### Band gaps for a set of crystals of three elements

The table below lists the band gaps of 15 crystals of three elements, calculated with evGW0@r2SCAN in VASP. The crystal structures used in these calculations had previously been relaxed with PBEsol. Whereas the other quantities were calculated, the mean atomic mass is fixed by the chemical formula.

```
crystal      structure  mean atomic mass (u)  band gap (eV)
Zn2GeO4         spinel                    38           3.97
LiAlO2            R-3m                    16           9.77
LiGaO2            R-3m                    27           6.69
HfSi5N8            I-4                    31           5.10
Li4GeO4           Cmcm                    18           7.51
Zr2N2O          I4/mmm                    45           2.94
ZnCd3Te4            Cm                   114           1.92
NaHS            Pmc2_1                    19           6.08
GaBN2             P3m1                    27           5.18
ScNbO4            Cmmm                    34           3.87
LiMgAs    half-Heusler                    35           2.16
CsNa2Sb        Heusler                    75           1.76
BaNiO3          P6_3mc                    49           3.38
CsNa2As        Heusler                    63           1.77
Si3Ge3N8            R3                    30           5.14
```

The largest band gap in the table belongs to LiAlO2, at 9.77 eV, while the smallest is that of CsNa2Sb, at 1.76 eV. The mean atomic mass and the band gap tend to move in opposite directions: crystals with a higher mean atomic mass mostly show a smaller band gap. Compared with LiMgAs, BaNiO3 has the higher mean atomic mass (49 u against 35 u) and nevertheless the larger band gap (3.38 eV against 2.16 eV), contrary to the tendency. Averaged over the 4 crystals that contain lithium, the band gap is 6.53 eV. For the others, the mean is 3.74 eV.